**Project table of crystals that contain oxygen with formation energy, mean nearest-neighbour distance and density**

For this entry we calculated the formation energy, mean nearest-neighbour distance and density of 14 crystals that contain oxygen, using MACE-MPA-0 as implemented in MACE.

<table>
<tr><th>crystal</th><th>structure</th><th>formation energy (eV/atom)</th><th>mean nearest-neighbour distance (Å)</th><th>density (g/cm³)</th></tr>
<tr><td>Sc3BiSe2O4</td><td>Amm2</td><td>-2.479</td><td>2.3132</td><td>5.8</td></tr>
<tr><td>ZnCdO2</td><td>R-3m</td><td>-1.259</td><td>2.2376</td><td>7.4</td></tr>
<tr><td>LiLaZrHfO6</td><td>I-4</td><td>-3.318</td><td>2.1685</td><td>6.3</td></tr>
<tr><td>La3ReO8</td><td>Cmcm</td><td>-3.017</td><td>2.0964</td><td>7.0</td></tr>
<tr><td>GaIn3O6</td><td>R3</td><td>-1.769</td><td>2.0720</td><td>6.9</td></tr>
<tr><td>ScTiIn2O6</td><td>I4/m</td><td>-2.354</td><td>2.0630</td><td>5.6</td></tr>
<tr><td>TaAlGe2O6</td><td>P4/mmm</td><td>-2.115</td><td>2.0369</td><td>6.2</td></tr>
<tr><td>LaAl2BiO6</td><td>R3</td><td>-2.837</td><td>2.0210</td><td>7.3</td></tr>
<tr><td>Mg2HfTiO6</td><td>Pmm2</td><td>-2.962</td><td>1.9323</td><td>4.4</td></tr>
<tr><td>LiTaO3</td><td>R3</td><td>-2.744</td><td>1.9261</td><td>6.5</td></tr>
<tr><td>TiGeO3</td><td>P4mm</td><td>-2.315</td><td>1.9244</td><td>4.2</td></tr>
<tr><td>K3Ta3B2O12</td><td>P-62m</td><td>-2.805</td><td>1.8588</td><td>5.4</td></tr>
<tr><td>Al2O3</td><td>C2/c</td><td>-3.074</td><td>1.7982</td><td>2.8</td></tr>
<tr><td>Si3Ge2O10</td><td>C2</td><td>-2.477</td><td>1.6559</td><td>1.9</td></tr>
</table>

The highest density belongs to ZnCdO2, with 7.4 g/cm³, and the lowest density to Si3Ge2O10, with 1.9 g/cm³. Crystals with a larger mean nearest-neighbour distance tend to have a higher density as well, though this is a tendency and not a strict rule. For Sc3BiSe2O4 and LaAl2BiO6 the rule breaks down. The mean nearest-neighbour distance is 2.3132 Å for Sc3BiSe2O4 and 2.0210 Å for LaAl2BiO6, while the density is 5.8 g/cm³ for Sc3BiSe2O4 and 7.3 g/cm³ for LaAl2BiO6, so the density of Sc3BiSe2O4 is lower. Another case is ScTiIn2O6 against LiTaO3. With 2.0630 Å, ScTiIn2O6 has a larger mean nearest-neighbour distance than LiTaO3 with 1.9261 Å, and still the density of ScTiIn2O6, 5.6 g/cm³, is lower than that of LiTaO3, 6.5 g/cm³. Although LiTaO3 and TiGeO3 are close in mean nearest-neighbour distance (1.9261 Å and 1.9244 Å), they are well apart in density (6.5 g/cm³ and 4.2 g/cm³). The 3 crystals that contain germanium have a mean density of 4.1 g/cm³. The others average 5.9 g/cm³.